# Calculated Fermi velocity and density for crystals that contain platinum

The table lists the Fermi velocity and density of 8 crystals that contain platinum, all calculated with LDA in VASP.

```
crystal     structure  mean Fermi velocity (×10⁵ m/s)  density (g/cm³)
Ni2Pt          I4/mmm                            2.73            14.68
Pt3Sn      Cu3Au type                            3.17            18.42
TaAlCoPt         P4mm                            3.62            14.29
AlPt3      Cu3Au type                            3.94            17.71
MnAgPtGe        F-43m                            5.08            12.04
PtTeSe           P3m1                            5.47            10.37
PtS       zinc blende                            6.16            10.03
AlCuPt           P3m1                            7.09            11.66
```

- The density is highest for Pt3Sn at 18.42 g/cm³ and lowest for PtS at 10.03 g/cm³.
- The table shows a tendency for the density to drop as the Fermi velocity rises.
- Compare Pt3Sn and Ni2Pt: the Fermi velocity is 3.17 ×10⁵ m/s for Pt3Sn and 2.73 ×10⁵ m/s for Ni2Pt, while the density is 18.42 g/cm³ and 14.68 g/cm³. Against the tendency, the density of Pt3Sn is higher.